Crystals of space group Pmmn: density and volume per atom

Calculated with EAM in LAMMPS, the density and volume per atom of 14 crystals of space group Pmmn are collected in the table below. From the formula alone follows the mean atomic mass, which is therefore not a calculated quantity.

| crystal | density (g/cm³) | mean atomic mass (u) | volume per atom (Å³) |
|---|---|---|---|
| AlCu | 5.725 | 45 | 13.13 |
| FeNi | 8.438 | 57 | 11.27 |
| CoCu | 8.869 | 61 | 11.47 |
| FeNi3 | 9.132 | 58 | 10.54 |
| Co3Ag | 9.243 | 71 | 12.79 |
| TiAgPd2 | 9.396 | 92 | 16.29 |
| CuAg | 9.532 | 86 | 14.93 |
| Cu3Pb | 10.569 | 99 | 15.63 |
| TaNi3 | 12.422 | 89 | 11.93 |
| TiTaWMo | 12.609 | 127 | 16.75 |
| Ag3Au | 12.780 | 130 | 16.91 |
| AuPd3Pt | 15.591 | 142 | 15.15 |
| NiPt | 16.607 | 127 | 12.69 |
| TaPt3 | 19.793 | 192 | 16.07 |

The mean atomic mass and the volume per atom tend to rise together: crystals with a higher mean atomic mass mostly show a larger volume per atom. Compare CoCu and AlCu. Although the mean atomic mass of CoCu is higher (61 u against 45 u), its volume per atom (11.47 Å³) is smaller than the 13.13 Å³ of AlCu.